# Volume per atom, maximum atomic spin moment, formation energy and density across crystals that contain aluminium

What follows are the calculated volume per atom, maximum atomic spin moment, formation energy and density of 11 crystals that contain aluminium. The method was PBE, and the program was the unnamed code.

```
crystal            volume per atom (Å³)  max. spin moment of an atom (μB)  formation energy (eV/atom)  density (g/cm³)
AlCo8W3 (R3m)                      12.0                              0.91                      -0.020             12.1
Al2CoPt (Heusler)                  13.3                              1.02                      -0.763              9.6
AlCo8Mo3 (R3m)                     12.1                              0.98                      -0.017              9.0
TiAl2Pt (Heusler)                  15.2                              1.33                      -0.617              8.1
AlCo3 (P-3m1)                      11.6                              1.74                      -0.070              7.3
AlCoNi2 (R-3m)                     11.7                              1.75                      -0.125              7.2
AlCuSb4O12 (P2/m)                  11.8                              0.17                      -1.329              6.0
AlCo4SiO8 (F-43m)                   9.9                              2.61                      -1.516              5.0
VMnCrAlO6 (R3)                      9.9                              3.65                      -2.161              4.7
VMn2AlO6 (R3)                      10.0                              3.71                      -2.088              4.7
MnAlGaFeF10 (Cm)                   13.0                              4.08                      -2.638              3.6
```

The density and the formation energy mostly move together. A higher density usually comes with a higher formation energy. Compare Al2CoPt with AlCo3. The density is 9.6 g/cm³ for Al2CoPt and 7.3 g/cm³ for AlCo3. The formation energy is -0.763 eV/atom for Al2CoPt and -0.070 eV/atom for AlCo3. So Al2CoPt has the higher density but the lower formation energy. Split the table in two. The 3 crystals that contain manganese average -2.296 eV/atom in formation energy, and the remaining ones average -0.557 eV/atom. AlCo8Mo3 has the highest formation energy in the table. The lowest belongs to MnAlGaFeF10.